**Calculated maximum zone-centre phonon frequency without LO shift, electronic permittivity, formation energy and lattice parameter a for crystals of space group P-43m that contain oxygen**

What follows is a table of 8 crystals of space group P-43m that contain oxygen. The maximum zone-centre phonon frequency without LO shift, electronic permittivity, formation energy and lattice parameter a in it were calculated at the PBE level with VASP.

```json
[
  {"crystal": "Li3SbO4", "max. phonon at Γ, no LO shift (cm⁻¹)": 740, "electronic relative permittivity": 2.131, "formation energy (eV/atom)": -1.4580, "a (Å)": 5.430},
  {"crystal": "Hf3TiO8", "max. phonon at Γ, no LO shift (cm⁻¹)": 720, "electronic relative permittivity": 5.460, "formation energy (eV/atom)": -3.3957, "a (Å)": 5.069},
  {"crystal": "Hf3GeO8", "max. phonon at Γ, no LO shift (cm⁻¹)": 715, "electronic relative permittivity": 4.920, "formation energy (eV/atom)": -3.0701, "a (Å)": 5.060},
  {"crystal": "ZrHf3O8", "max. phonon at Γ, no LO shift (cm⁻¹)": 710, "electronic relative permittivity": 5.238, "formation energy (eV/atom)": -3.4748, "a (Å)": 5.108},
  {"crystal": "Hf3SnO8", "max. phonon at Γ, no LO shift (cm⁻¹)": 695, "electronic relative permittivity": 5.105, "formation energy (eV/atom)": -3.0147, "a (Å)": 5.126},
  {"crystal": "NaLi7O4", "max. phonon at Γ, no LO shift (cm⁻¹)": 653, "electronic relative permittivity": 2.946, "formation energy (eV/atom)": -1.7215, "a (Å)": 4.782},
  {"crystal": "Li7AgO4", "max. phonon at Γ, no LO shift (cm⁻¹)": 612, "electronic relative permittivity": 3.591, "formation energy (eV/atom)": -1.5346, "a (Å)": 4.860},
  {"crystal": "KLi7O4", "max. phonon at Γ, no LO shift (cm⁻¹)": 603, "electronic relative permittivity": 3.118, "formation energy (eV/atom)": -1.5455, "a (Å)": 4.973}
]
```

The electronic permittivity ranges from 2.131 for Li3SbO4 up to 5.460 for Hf3TiO8. Looking down the columns, crystals with a higher electronic permittivity usually show a lower formation energy.

Li7AgO4 and NaLi7O4 go against the trend. The electronic permittivity is higher for Li7AgO4 (3.591 versus 2.946), but the formation energy of Li7AgO4 (−1.5346 eV/atom) is higher than that of NaLi7O4 (−1.7215 eV/atom). If you take the 4 entries that contain lithium, their electronic permittivity averages 2.946. For the others the average is 5.181.